## Substitution energy, distance to the site's neighbours and change in volume per atom of point defects in crystals that contain tellurium

The substitution energy, distance to the site's neighbours and change in volume per atom given here for 9 point defects in crystals that contain tellurium were obtained by calculation, with PBEsol as the method and the unnamed code as the code.

```
crystal      crystal structure                                                                defect  substitution energy (eV)  mean distance to neighbours (Å)  change in volume (%)
SnPb5Te4S2                  Pm                                            Na-doped, cell of 24 atoms                      -0.5                            3.088                 -1.34
HgTe               zinc blende                                            Ge-doped, cell of 54 atoms                       1.5                            2.547                 -0.97
AlAgTe2                  I-42d                                            Sn-doped, cell of 32 atoms                       1.9                            2.657                 -0.89
ZrTe                   WC type                                            Ti-doped, cell of 36 atoms                       0.7                            2.836                 -0.61
Cd7HgTe2Se6               Amm2                                            As-doped, cell of 32 atoms                       1.9                            2.569                 -0.24
ZnCdHg2Te4                 I-4                                            Ga-doped, cell of 32 atoms                       0.7                            2.714                 -0.04
Zn5CdTe5S                 P3m1                                            In-doped, cell of 48 atoms                       0.8                            2.841                  0.58
ZnCdHgTe3                 P3m1  In-doped, −2.4% biaxial strain in the (0001) plane, cell of 24 atoms                       0.3                            2.823                  1.22
GaCuTe2                  I-42d                                            Pb-doped, cell of 32 atoms                       1.1                            2.957                  2.50
```

Looking at the change in volume per atom column, Pb-doped GaCuTe2 stands at the top with 2.50 %, whereas Na-doped SnPb5Te4S2, at -1.34 %, has the smallest change in volume per atom of the table. Sorting the table by distance to the site's neighbours does not bring the change in volume per atom into any recognisable order. The crystals Ti-doped ZrTe and In-doped ZnCdHgTe3 have nearly the same distance to the site's neighbours (2.836 Å and 2.823 Å) but clearly different values of change in volume per atom, -0.61 % and 1.22 % respectively.

All defects are treated as neutral, with energies given for atoms exchanged with the pure elements.